Calculated densities of states near the Fermi level of crystals of three elements

The following 12 crystals of three elements were calculated with RPBE in SIESTA, and the table gives their densities of states near the Fermi level. All calculations used geometries relaxed beforehand with PBEsol. Unlike the other columns, the mean atomic mass is obtained from the formula and not computed.

```
crystal,structure,DOS within 0.2 eV of the Fermi level (states/eV per atom),mean atomic mass (u)
GaTlTe2,R-3m,0.303,132
Hf3AlN,Cmcm,0.471,115
CaHfCd6,P4/mmm,0.574,112
Co2PtRh,R-3m,1.187,104
GaNi2Bi,Pmc2_1,0.343,99
AlGaAu,R-3m,0.282,98
CoPt2Si6,P-3m1,0.178,69
CoIrSi4,R-3m,0.344,61
Ga2SbP3,I-4m2,0.401,59
Mn2CoNi,P2/m,1.591,57
Sr2RhO4,I4/mmm,0.475,49
TiNb3N4,Pm-3m,0.475,48
```

The highest density of states near the Fermi level in the table belongs to Mn2CoNi (1.591 states/eV per atom), the lowest to CoPt2Si6 (0.178 states/eV per atom). No clear relation between the density of states near the Fermi level and the mean atomic mass is apparent in this table. Averaged over the 4 crystals that contain cobalt, the density of states near the Fermi level is 0.825 states/eV per atom, against 0.415 states/eV per atom for the remaining crystals. A similar density of states near the Fermi level does not imply a similar mean atomic mass: Hf3AlN and TiNb3N4 have densities of states near the Fermi level of 0.471 states/eV per atom and 0.475 states/eV per atom, but mean atomic masses of 115 u and 48 u.